We ran PBEsol calculations in Quantum ESPRESSO 7.5 for 13 crystals that contain yttrium. The table shows the resulting band gap and mean nearest-neighbour distance. The mean atomic mass is not a calculated result. It follows from the formula.

| crystal | mean atomic mass (u) | band gap (eV) | mean nearest-neighbour distance (Å) |
|---|---|---|---|
| Y4Mg2Ni2CuAg (Amm2) | 69.3 | 0.000 | 2.7547 |
| Y4Se3S (Pm-3m) | 78.1 | 0.000 | 2.8168 |
| YCl3 (ReO3 type) | 48.8 | 3.889 | 2.6098 |
| LaYSc2O6 (Cm) | 41.4 | 3.266 | 2.0940 |
| LaYSe3 (P3m1) | 92.9 | 1.503 | 2.8878 |
| Y2ScAg3O6 (C2/m) | 53.5 | 2.408 | 2.0859 |
| YScPt2Sb2 (P-4m2) | 127.9 | 0.609 | 2.7647 |
| La2YSc3O9 (P3m1) | 43.0 | 3.009 | 2.2087 |
| YP (CsCl type) | 59.9 | 0.000 | 2.9698 |
| Y2Si2O7 (C2/m) | 31.5 | 4.847 | 1.7451 |
| LaYGa2O6 (P4/mmm) | 46.3 | 3.003 | 2.0703 |
| YAlN2 (P4/nmm) | 36.0 | 0.270 | 1.9965 |
| YTeF (R-3m) | 78.5 | 0.215 | 2.6837 |

Of all entries, YP has the largest mean nearest-neighbour distance, 2.9698 Å. Y2Si2O7 has the smallest one, 1.7451 Å. On the whole, the mean nearest-neighbour distance is larger in crystals whose mean atomic mass is higher.

An example against the trend: YScPt2Sb2 has a mean atomic mass of 127.9 u, YP one of 59.9 u. The mean nearest-neighbour distance of YScPt2Sb2 is 2.7647 Å, which is smaller than 2.9698 Å for YP. The comparison of Y2ScAg3O6 with La2YSc3O9 gives one more exception. Here Y2ScAg3O6 has the higher mean atomic mass of the two, at 53.5 u compared with 43.0 u. But Y2ScAg3O6 has a smaller mean nearest-neighbour distance, at 2.0859 Å compared with 2.2087 Å for La2YSc3O9.